### Table of elastic constant C44, lattice parameter c and transverse speed of sound for crystals of space group I4_1md that contain nitrogen

For 6 crystals of space group I4_1md that contain nitrogen I calculated the elastic constant C44, lattice parameter c and transverse speed of sound with PBEsol, running the calculations in the unnamed code. The table lists the results.

| crystal | C44 (GPa) | c (Å) | transverse speed of sound (km/s) |
|---|---|---|---|
| NbN | 226.71 | 10.242 | 5.5 |
| ZrNbCN | 141.49 | 9.047 | 4.9 |
| HfNbCN | 148.82 | 9.007 | 4.2 |
| TiNbCN | 167.99 | 8.704 | 5.5 |
| TiMoN | 91.43 | 8.086 | 3.5 |
| TiWN | 113.98 | 7.944 | 3.3 |

Of all the crystals here, NbN has the largest lattice parameter c (10.242 Å) and TiWN the smallest lattice parameter c (7.944 Å). I see a tendency for crystals with a higher transverse speed of sound to have a larger lattice parameter c too, with some exceptions. TiNbCN has a higher transverse speed of sound than ZrNbCN (5.5 km/s against 4.9 km/s), yet its lattice parameter c is smaller (8.704 Å against 9.047 Å). Replacing one element by the next one down its group does not shift the lattice parameter c consistently in one direction: TiNbCN 8.704 Å, ZrNbCN 9.047 Å, HfNbCN 9.007 Å.